Maximum atomic spin moment and gap between filled and empty levels of point defects in crystals that contain oxygen

The entries in the table are the maximum atomic spin moment and gap between filled and empty levels of 14 point defects in crystals that contain oxygen, computed with r2SCAN+rVV10 in VASP. The atomic positions and cell shapes had already been relaxed with r2SCAN before the present calculations.

\begin{tabular}{lrrrr}
\hline
crystal & crystal structure & defect & max. spin moment of an atom (μB) & gap between filled and empty levels (eV) \\
\hline
BaSi6N8O & Imm2 & Ga-doped, cell of 32 atoms & 0.17 & 0.00 \\
MgTiO3 & R-3 & 25\% Nb & 0.42 & 0.00 \\
K3TaO8 & I-42m & K vacancy (4-fold site), cell of 23 atoms & 0.11 & 0.00 \\
Al2SiO5 & P-1 & Mg-doped, cell of 32 atoms & 0.12 & 0.00 \\
Li3TaO4 & I-43m & Mg-doped, cell of 32 atoms & 0.32 & 0.12 \\
Bi2SeO2 & I4/mmm & Re-doped, cell of 45 atoms & 1.63 & 0.15 \\
K2MoO4 & C2/m & Ba-doped, cell of 28 atoms & 0.64 & 0.33 \\
Ca3WO6 & P2\_1/c & 8.33\% Cl & 0.68 & 0.42 \\
TiO2 & P4\_2/mnm & Ti vacancy, cell of 23 atoms & 0.92 & 0.43 \\
Ta2O5 & C2/c & 10\% N & 0.54 & 0.63 \\
ScTaO4 & Pc & 12.5\% N & 0.55 & 0.89 \\
GeSn3O8 & Immm & N-doped, cell of 24 atoms & 0.62 & 1.60 \\
HfSn3O8 & C222 & 12.5\% N & 0.63 & 1.86 \\
MgMnO2 & P2\_1/m & O interstitial, cell of 33 atoms & 4.46 & 2.12 \\
\hline
\end{tabular}

Ba-doped K2MoO4 and HfSn3O8 with 12.5% N have nearly the same maximum atomic spin moment (0.64 μB and 0.63 μB), but clearly different values of gap between filled and empty levels, 0.33 eV and 1.86 eV. As a rule, though not always, a crystal with a larger maximum atomic spin moment also has a larger gap between filled and empty levels. The trend does not hold for Re-doped Bi2SeO2 and ScTaO4 with 12.5% N. With 1.63 μB, Re-doped Bi2SeO2 has the larger maximum atomic spin moment (against 0.55 μB for ScTaO4 with 12.5% N), but its gap between filled and empty levels is smaller: 0.15 eV against 0.89 eV.